# A table of ionisation energy, band gap and layer spacing for sheets that contain bismuth

We calculated the ionisation energy, band gap and layer spacing of 8 sheets that contain bismuth with r2SCAN+D3(BJ), using VASP 6.6.1, and collected the results in the table below.

```
crystal,form,ionisation energy (eV),band gap (eV),layer spacing (Å)
BiBr3,2 layers,7.4,3.252,6.4647
Bi2S3,"parallel, S over Bi",6.4,1.190,9.5020
AgBiP2Se6,2 layers,5.7,1.788,6.7542
Bi2Te2S,"parallel, Te over Te",5.5,1.061,11.0464
BiSb3Se6,2 layers,5.5,0.579,9.7346
Bi2Sb2Te5Se,2 layers,5.1,0.632,10.4047
Bi2S2O,2 layers,5.1,0.906,13.9062
MnBi2Te4,2 layers,5.0,0.978,13.8568
```

The ionisation energy mostly goes down as the layer spacing goes up. Compare Bi2S3 and AgBiP2Se6. The layer spacing is 9.5020 Å for Bi2S3 and 6.7542 Å for AgBiP2Se6, so Bi2S3 has the larger layer spacing. Still, its ionisation energy of 6.4 eV is higher than the 5.7 eV of AgBiP2Se6. Crystals that contain tellurium (3 of them) average 5.2 eV in ionisation energy, against 6.0 eV for the remainder.